The table lists the density of states near the Fermi level and work function of 11 films that contain vanadium. All values were calculated with PBEsol in Quantum ESPRESSO 7.5. The crystal structures were relaxed beforehand with a different method, PBE.

```
crystal      crystal structure                    film  DOS within 0.2 eV of the Fermi level (states/eV per atom)  work function (eV)
TaNbV3(110)                  –  8 Å, Nb at the surface                                                       1.34                 4.1
VO2(100)                     –   9 Å, O at the surface                                                       0.43                 5.9
VAl3(100)               I4/mmm                   9.4 Å                                                       0.64                 4.5
TiTaV3(110)                  –  8 Å, Ti at the surface                                                       1.47                 3.8
V2CN(110)               P4/mmm                   8.3 Å                                                       0.80                 4.1
V2SeO3(100)                  –  9 Å, Se at the surface                                                       0.47                 5.2
VB(001)                      –   9 Å, V at the surface                                                       0.46                 4.1
TaV4(110)                    –   8 Å, V at the surface                                                       1.45                 4.3
V2WB3(001)                   –   9 Å, W at the surface                                                       0.55                 4.4
TaV(100)                  Cmmm                   8.0 Å                                                       1.13                 3.8
VReSi4(100)               C2/m                  15.4 Å                                                       0.45                 4.5
```

The density of states near the Fermi level and the work function tend to move in opposite directions. A higher density of states near the Fermi level mostly goes with a smaller work function. Compare VAl3(100) and VB(001). VAl3(100) has a higher density of states near the Fermi level, 0.64 states/eV per atom against 0.46 states/eV per atom. Yet its work function is larger, 4.5 eV against 4.1 eV.